Maximum shift of a host atom, outward shift of the neighbours and density of states near the Fermi level of point defects in crystals that contain germanium

The maximum shift of a host atom, outward shift of the neighbours and density of states near the Fermi level below are computed values. We got them with r2SCAN+rVV10 in the unnamed plane-wave code, for 11 point defects in crystals that contain germanium.

```
crystal      crystal structure                                                defect  max. shift of a host atom (Å)  mean outward shift of neighbours (Å)  DOS within 0.4 eV of the Fermi level (states/eV per atom)
Ti3Co3SiGe2                P-6  Ge vacancy (next to 3 Co and 6 Ti), cell of 26 atoms                           0.26                                  -0.2                                                       0.61
Zr2V2SiGe                 P4mm                          Ge vacancy, cell of 23 atoms                           0.04                                   0.0                                                       0.66
NiPdGe                  P4/nmm                   Ni-on-Pd antisite, cell of 24 atoms                           0.08                                   0.0                                                       0.21
GeSn5C4                    R3m            Sn vacancy (site 5 of 5), cell of 29 atoms                           0.34                                   0.3                                                       0.25
GaGe3BiTe6                 R3m            Ge vacancy (site 2 of 3), cell of 32 atoms                           0.24                                   0.0                                                       0.32
Si3Ge4Sn                  P3m1            Si vacancy (site 3 of 3), cell of 31 atoms                           0.38                                  -0.1                                                       0.16
SrNi2Ge               P6_3/mmc                   Ni-on-Ge antisite, cell of 32 atoms                           0.04                                   0.0                                                       0.60
Ga2GeSb2Te7               P3m1     Te-on-Sb antisite (site 2 of 2), cell of 36 atoms                           0.07                                   0.0                                                       0.33
Si6GeC5                   Pmm2             C vacancy (site 1 of 3), cell of 47 atoms                           0.37                                  -0.1                                                       0.08
Th2SiGe                 Pmc2_1  Th vacancy (next to 4 Ge and 3 Si), cell of 31 atoms                           0.21                                   0.0                                                       0.63
Si2GeSnC2                 P3m1            Ge vacancy (site 2 of 2), cell of 47 atoms                           1.85                                  -0.5                                                       0.08
```

- Now compare the density of states near the Fermi level with the maximum shift of a host atom. A higher density of states near the Fermi level mostly comes with a smaller maximum shift of a host atom.
- Here's an exception. The density of states near the Fermi level of the Ge vacancy in Ti3Co3SiGe2, 0.61 states/eV per atom, is higher than the 0.21 states/eV per atom of the Ni-on-Pd antisite in NiPdGe. Even so, the maximum shift of a host atom of the Ge vacancy in Ti3Co3SiGe2 is larger: 0.26 Å, where the Ni-on-Pd antisite in NiPdGe has 0.08 Å.
- One more case is the Th vacancy in Th2SiGe against the Ni-on-Ge antisite in SrNi2Ge. The density of states near the Fermi level goes 0.63 states/eV per atom for the Th vacancy in Th2SiGe and 0.60 states/eV per atom for the Ni-on-Ge antisite in SrNi2Ge. The maximum shift of a host atom goes 0.21 Å for the Th vacancy in Th2SiGe and 0.04 Å for the Ni-on-Ge antisite in SrNi2Ge. So the Th vacancy in Th2SiGe has the higher density of states near the Fermi level, but its maximum shift of a host atom is larger.
- Split the table. The 3 crystals that contain tin have a mean maximum shift of a host atom of 0.86 Å. The others have 0.16 Å.